Calculated values of density, mean nearest-neighbour distance and maximum atomic spin moment: crystals that contain aluminium

The following values of density, mean nearest-neighbour distance and maximum atomic spin moment for 7 crystals that contain aluminium are calculated, not measured. The calculations used PBEsol as implemented in VASP. Mean atomic masses are taken from the chemical formula rather than from the calculations.

<table>
<tr><th>crystal</th><th>density (g/cm³)</th><th>mean atomic mass (u)</th><th>mean nearest-neighbour distance (Å)</th><th>max. spin moment of an atom (μB)</th></tr>
<tr><td>Al4Ni15Ge (P4/mmm)</td><td>8.1</td><td>53</td><td>2.49</td><td>0.24</td></tr>
<tr><td>AlFe3 (Fm-3m)</td><td>7.1</td><td>49</td><td>2.45</td><td>2.31</td></tr>
<tr><td>La3AlFe2O9 (Cmmm)</td><td>7.0</td><td>47</td><td>2.04</td><td>2.64</td></tr>
<tr><td>Al3Fe2Ni3 (Amm2)</td><td>6.7</td><td>46</td><td>2.43</td><td>2.46</td></tr>
<tr><td>AlInCu2Sn2O8 (C2/m)</td><td>6.3</td><td>45</td><td>1.99</td><td>0.20</td></tr>
<tr><td>AlCoNi (half-Heusler)</td><td>6.0</td><td>48</td><td>2.35</td><td>1.31</td></tr>
<tr><td>AlNiO3 (R-3)</td><td>5.1</td><td>27</td><td>1.88</td><td>0.77</td></tr>
</table>

On the whole, the mean nearest-neighbour distance tends to be larger where the mean atomic mass is higher. Compare La3AlFe2O9 and Al3Fe2Ni3: the mean atomic mass is higher for La3AlFe2O9 (47 u as opposed to 46 u), yet the mean nearest-neighbour distance of La3AlFe2O9 is smaller, at 2.04 Å against 2.43 Å. In terms of mean nearest-neighbour distance, Al4Ni15Ge comes top with 2.49 Å and AlNiO3 bottom with 1.88 Å.